# Maximum instantaneous d-shell moment and maximum lasting d-shell moment of crystals of space group P4/nmm that contain gallium

For 6 crystals of space group P4/nmm that contain gallium I computed the maximum instantaneous d-shell moment and maximum lasting d-shell moment using PBEsol+DMFT as implemented in w2dynamics. The values are collected below. Before these calculations I relaxed the structures with r2SCAN. DMFT describes the paramagnet at 600 K. The column with mean atomic mass is taken from the formula, not from any calculation.

| crystal | max. instantaneous moment of a d shell (μB) | mean atomic mass (u) | max. lasting moment of a d shell (μB) |
|---|---|---|---|
| MgCr4Ga | 2.470 | 50.34 | 1.200 |
| Cr4AlGa | 1.967 | 50.78 | 0.304 |
| AlGaFe2Co4 | 2.796 | 55.52 | 2.594 |
| ZnCr4Ga | 2.258 | 57.18 | 0.784 |
| Cr4GaIn | 2.359 | 65.42 | 0.952 |
| Cr4GaTl | 2.567 | 80.35 | 1.371 |

Of all entries, AlGaFe2Co4 comes out with the largest maximum instantaneous d-shell moment (2.796 μB), while Cr4AlGa has the smallest (1.967 μB). The order by maximum instantaneous d-shell moment and the order by maximum lasting d-shell moment are identical, without exception.